# Crystals of space group R3 compared by maximum atomic spin moment and band gap

For 9 crystals of space group R3, the table gives maximum atomic spin moment and band gap. The values come from SCAN calculations that I run in VASP 6.6.1. The geometries are those relaxed with PBEsol, a separate step with another method.

| crystal | max. spin moment of an atom (μB) | band gap (eV) |
|---|---|---|
| LaFeSb2O6 | 4.1 | 1.4 |
| ScFeBi2O6 | 4.1 | 1.8 |
| FeRuBi2O6 | 3.9 | 0.0 |
| BaNbFe2O6 | 3.8 | 0.0 |
| Ti2MnCoO6 | 4.0 | 0.0 |
| NiCuSn2O6 | 1.7 | 0.0 |
| BaHfFe2O6 | 4.0 | 1.6 |
| ScFeBiSbO6 | 4.1 | 1.7 |
| InNi2SbO6 | 1.6 | 1.1 |

I see a tendency for the band gap to be larger in crystals whose maximum atomic spin moment is larger. FeRuBi2O6 and InNi2SbO6 go against this: FeRuBi2O6 has the larger maximum atomic spin moment (3.9 μB against 1.6 μB), yet its band gap is smaller, 0.0 eV against 1.1 eV. The crystals that contain antimony (3 of them) have a mean band gap of 1.4 eV, the others one of 0.6 eV.